For 18 crystals that contain tungsten I computed the c-axis product of resistivity and mean free path, shear modulus and elastic constant C13 using r2SCAN as implemented in the unnamed code. The values are collected below.

| crystal | structure | c-axis product of resistivity and mean free path (×10⁻¹⁶ Ω m²) | shear modulus (GPa) | C13 (GPa) |
|---|---|---|---|---|
| Cu2PtW | P4/mmm | 15.547 | 35 | 198.3 |
| W2SiB | P-6m2 | 8.377 | 83 | 198.7 |
| WSiAs | P4/nmm | 16.788 | 86 | 127.1 |
| Nb2W3 | R-3m | 11.126 | 100 | 204.6 |
| TaWMoAs3 | P3m1 | 10.655 | 113 | 156.6 |
| ZrWN | P3m1 | 12.112 | 122 | 182.2 |
| VWC | I-4m2 | 31.280 | 124 | 158.7 |
| TiWC | P3m1 | 46.098 | 131 | 131.1 |
| HfWN | P3m1 | 12.309 | 135 | 191.0 |
| TiWN | I4_1md | 15.749 | 135 | 186.4 |
| NbW4 | R-3m | 9.136 | 136 | 207.9 |
| Ta2WN3 | P-62m | 8.951 | 149 | 210.1 |
| TaVWC2 | R3m | 6.418 | 156 | 225.6 |
| WMoB | P3m1 | 7.807 | 169 | 179.9 |
| WMoSi2Ge2 | P4mm | 53.193 | 177 | 90.0 |
| AlIr2W | P4/mmm | 14.452 | 180 | 202.4 |
| WN | WC type | 5.049 | 181 | 282.9 |
| Nb2WCN2 | P3m1 | 75.272 | 235 | 147.8 |

- Nb2WCN2 has the largest c-axis product of resistivity and mean free path in the table, 75.272 ×10⁻¹⁶ Ω m², and WN the smallest, 5.049 ×10⁻¹⁶ Ω m².
- I see the elastic constant C13 and the c-axis product of resistivity and mean free path moving in opposite directions in most cases: a crystal with a higher elastic constant C13 usually has a smaller c-axis product of resistivity and mean free path.
- An exception I find is AlIr2W, whose elastic constant C13 (202.4 GPa) is higher than that of WMoB (179.9 GPa) while its c-axis product of resistivity and mean free path (14.452 ×10⁻¹⁶ Ω m²) is larger than that of WMoB (7.807 ×10⁻¹⁶ Ω m²).
- I see the same kind of exception for Cu2PtW and TaWMoAs3. With 198.3 GPa, Cu2PtW has a higher elastic constant C13 than TaWMoAs3 with 156.6 GPa, but its c-axis product of resistivity and mean free path of 15.547 ×10⁻¹⁶ Ω m² is larger than the 10.655 ×10⁻¹⁶ Ω m² of TaWMoAs3.
- Mean c-axis product of resistivity and mean free path: 39.767 ×10⁻¹⁶ Ω m² over the 4 crystals that contain carbon, 14.375 ×10⁻¹⁶ Ω m² over the rest.